Band gap and lattice parameter c across crystals of space group C2 that contain tellurium

So what we're looking at is band gap and lattice parameter c for 8 crystals of space group C2 that contain tellurium, all calculated with rVV10 in the unnamed plane-wave code.

```
crystal,band gap (eV),c (Å)
TeSe11,0.47,5.2541
TeSe5,0.44,7.4570
BiTeS2,0.32,7.0207
TeSe,0.27,7.5557
Hf3Te2Se2S2,0.25,6.5161
Te5Se,0.19,7.7053
ZrHf2Te2Se2S2,0.18,6.5042
TiVP2Te6,0.00,7.3965
```

So here the lattice parameter c doesn't follow the band gap in any obvious way.